Crystals of space group Fm-3m that contain oxygen: formation energy and lattice parameter a

For 13 crystals of space group Fm-3m that contain oxygen I calculated the formation energy and lattice parameter a with PBEsol, using VASP, and collected the results in the table below.

\begin{tabular}{lrr}
\hline
crystal & formation energy (eV/atom) & a (Å) \\
\hline
Ca2NiWO6 & -2.313 & 7.734 \\
WMoO6 & -2.066 & 7.598 \\
Mg2ZrTiO6 & -2.605 & 7.874 \\
Ca2ZrTiO6 & -3.218 & 7.942 \\
TiPb2BiO6 & -1.632 & 8.236 \\
BaSrV2O6 & -2.839 & 7.732 \\
Ca2ScReO6 & -2.654 & 7.913 \\
Ca2TiReO6 & -2.634 & 7.758 \\
Sr2TaInO6 & -2.750 & 8.167 \\
Sr2TiNbO6 & -3.153 & 7.916 \\
La2ScTiO6 & -3.382 & 7.934 \\
TaInSn2O6 & -1.792 & 8.161 \\
La2AlBiO6 & -2.547 & 8.157 \\
\hline
\end{tabular}

Sorting by lattice parameter a doesn't put the formation energy values in any recognisable order for this table. The lattice parameter a hardly separates Ca2ScReO6 (7.913 Å) from La2ScTiO6 (7.934 Å), but the formation energy does: −2.654 eV/atom for the first and −3.382 eV/atom for the second.